## Calculated values of mean nearest-neighbour distance, density of states near the Fermi level and density for crystals that contain nickel

Calculations with PBE, carried out in SIESTA, gave the mean nearest-neighbour distance, density of states near the Fermi level and density of 18 crystals that contain nickel shown in the table.

```
crystal	mean nearest-neighbour distance (Å)	DOS within 0.2 eV of the Fermi level (states/eV per atom)	density (g/cm³)
AlNiCu (half-Heusler)	2.42	0.5	5.70
Hf2NiIr (P4/mmm)	2.78	0.9	14.99
Ni2Pt2SiGe3 (Pm)	2.42	0.3	10.38
Ni2PtIrSi4 (Pm)	2.36	0.3	9.33
CoNiSiGe (P2_1/m)	2.32	0.4	7.01
MnFeCo3Ni3 (P4mm)	2.49	1.0	8.55
NiPd (WC type)	2.63	2.0	10.28
InCo2Ni (I4/mmm)	2.63	1.4	9.07
Ni3PdSi4 (Pm)	2.33	0.3	6.29
HfNi2Si2 (I4/mmm)	2.40	0.5	8.51
NiIrSi (half-Heusler)	2.41	0.9	10.76
SrGaNi2Si (I4mm)	2.51	0.6	5.69
NiCuIr2 (I4/mmm)	2.62	1.4	16.14
CoNiPtW (Pmmm)	2.59	1.4	15.69
Ni4W (I4/m)	2.54	0.9	11.84
Ni2PdPtGe4 (Pm)	2.46	0.3	9.49
LiAl2Ni (Heusler)	2.56	0.3	3.86
KFeNiAs2 (I-4m2)	2.56	0.5	5.08
```

The largest mean nearest-neighbour distance in the set belonged to Hf2NiIr, at 2.78 Å, while CoNiSiGe had the smallest mean nearest-neighbour distance, at 2.32 Å. On the whole, the mean nearest-neighbour distance and the density of states near the Fermi level rose together: crystals whose mean nearest-neighbour distance was larger mostly also had a higher density of states near the Fermi level. For LiAl2Ni and NiIrSi, the relation was reversed: LiAl2Ni had the larger mean nearest-neighbour distance (2.56 Å, compared with 2.41 Å), yet its density of states near the Fermi level (0.3 states/eV per atom) was lower than that of NiIrSi (0.9 states/eV per atom).